### Calculated maximum shift of a host atom and defect formation energy of titanium vacancies

Calculations with SevenNet-l3i5 in SevenNet yielded the maximum shift of a host atom and defect formation energy of 18 titanium vacancies, which are listed below.

```
crystal   crystal structure                                      defect  max. shift of a host atom (Å)  defect formation energy (eV)
TiSiO4                F-43m                Ti vacancy, cell of 23 atoms                           0.73                          16.6
ScTiCo4               F-43m                Ti vacancy, cell of 23 atoms                           0.33                           2.2
HfTi3N4               Pm-3m                Ti vacancy, cell of 31 atoms                           0.10                           3.0
Ti3Ir                 Pm-3n                Ti vacancy, cell of 31 atoms                           0.25                           0.8
Ti2AlN             P6_3/mmc                Ti vacancy, cell of 31 atoms                           0.09                           2.9
TiCo2           cubic Laves                Ti vacancy, cell of 23 atoms                           0.22                           1.5
TiTaC2                 Pmm2                Ti vacancy, cell of 31 atoms                           0.27                           5.4
Ti8C5                  R-3m  Ti vacancy (3-fold site), cell of 25 atoms                           0.09                           3.5
TiAl2                  Cmmm                Ti vacancy, cell of 35 atoms                           0.10                           1.9
TiCoSi                P-62m                Ti vacancy, cell of 26 atoms                           0.26                           2.9
Ti2NbCN2               Amm2  Ti vacancy (site 1 of 4), cell of 23 atoms                           0.10                           4.1
HfTiSi4                P2/c                Ti vacancy, cell of 23 atoms                           0.17                           3.6
ZrTi2N3              I4/mmm                Ti vacancy, cell of 29 atoms                           0.20                           3.0
Ti2Mo2C3                R3m  Ti vacancy (site 2 of 2), cell of 27 atoms                           0.16                           3.6
Ti2CS              P6_3/mmc                Ti vacancy, cell of 31 atoms                           0.09                           4.3
SrTiO3               I4/mcm                Ti vacancy, cell of 39 atoms                           0.17                          14.3
HfTi2C3               P-3m1                Ti vacancy, cell of 23 atoms                           0.10                           8.1
TiGa3N4               Pm-3m                Ti vacancy, cell of 31 atoms                           0.40                           2.6
```

The defect formation energy ranges from 0.8 eV for the Ti vacancy in Ti3Ir to 16.6 eV for the Ti vacancy in TiSiO4. In the present data, the defect formation energy gives no reliable indication of the maximum shift of a host atom.